**Summary of band gaps for crystals that contain nitrogen**

The table below lists the band gaps of 17 crystals that contain nitrogen, calculated at the MN12-SX level with VASP 6.6.1. Before these calculations, all structures had been relaxed using r2SCAN. Mean atomic masses are taken from the formulae rather than from the calculations.

```
crystal            mean atomic mass (u)  band gap (eV)
TaZn2N3 (Cmc2_1)                     59            3.6
GaN (rock salt)                      42            2.1
CdCN2 (R-3m)                         38            3.3
Zr2Hf2C3N (R-3m)                     74            0.0
AlN (rock salt)                      20            6.7
Sc2AlInN4 (P4mm)                     36            1.4
KN3 (R-3m)                           20            4.5
Hf4CN (Cmmm)                        123            0.0
Zn2PN3 (Cmc2_1)                      34            4.0
NaN3 (C2/m)                          16            5.4
YSc2In2N5 (R-3m)                     48            1.8
YSc2In2N5 (R3m)                      48            2.3
VZn2N3 (Cmc2_1)                      37            2.5
LiN3 (C2/m)                          12            5.1
Sc2GaIn2N5 (R-3m)                    46            2.4
Zr4CN (Cmmm)                         65            0.0
YSc2InN4 (P4mm)                      44            1.5
```

On the whole, crystals with a higher mean atomic mass have a smaller band gap. TaZn2N3 and Sc2AlInN4 are an exception: the mean atomic mass of TaZn2N3 is higher (59 u against 36 u), but its band gap of 3.6 eV is larger than that of Sc2AlInN4 (1.4 eV). For the 4 entries that contain carbon, the mean band gap is 0.8 eV. The remaining entries have a mean of 3.3 eV.